# Calculated ionisation energy and band gap of sheets that contain bromine

For 14 sheets that contain bromine we calculated the ionisation energy and band gap with HSE06 in VASP, and the results are in the table below. These calculations start from structures that had already been relaxed with PBE+D3(BJ).

```
crystal                      form  ionisation energy (eV)  band gap (eV)
Nb3Br8                   2 layers                     4.6            0.3
GaCuBr4                  2 layers                     6.3            1.6
NbSe2Br2                 2 layers                     5.8            1.9
NbAlBr2N2            single layer                     6.2            2.1
TiIrBr6              single layer                     6.7            2.5
ZrBrN      turned 180°, Br over N                     6.8            2.5
MgGeBr6                  2 layers                     7.9            2.5
SbBrO                single layer                     7.4            2.6
AuBr                 single layer                     6.1            3.0
SbBr3                    2 layers                     7.2            3.1
LiCuBr2                  2 layers                     6.7            3.9
CdBr2                    2 layers                     8.0            4.3
MgBr2                    4 layers                     8.1            5.8
Mg2BrCl3             single layer                     8.8            6.9
```

The highest ionisation energy in the table belongs to Mg2BrCl3 (8.8 eV), the lowest ionisation energy to Nb3Br8 (4.6 eV). There is a rough trend that the band gap is larger where the ionisation energy is higher. The trend breaks for MgGeBr6 and LiCuBr2. MgGeBr6 has an ionisation energy of 7.9 eV and LiCuBr2 one of 6.7 eV, yet the band gap is 2.5 eV for MgGeBr6 and 3.9 eV for LiCuBr2, so smaller for MgGeBr6. TiIrBr6 and AuBr are a further case. With an ionisation energy of 6.7 eV against 6.1 eV, TiIrBr6 has the higher ionisation energy, and still its band gap is smaller: 2.5 eV for TiIrBr6, 3.0 eV for AuBr. The 3 crystals that contain magnesium have a mean ionisation energy of 8.3 eV, the others one of 6.5 eV.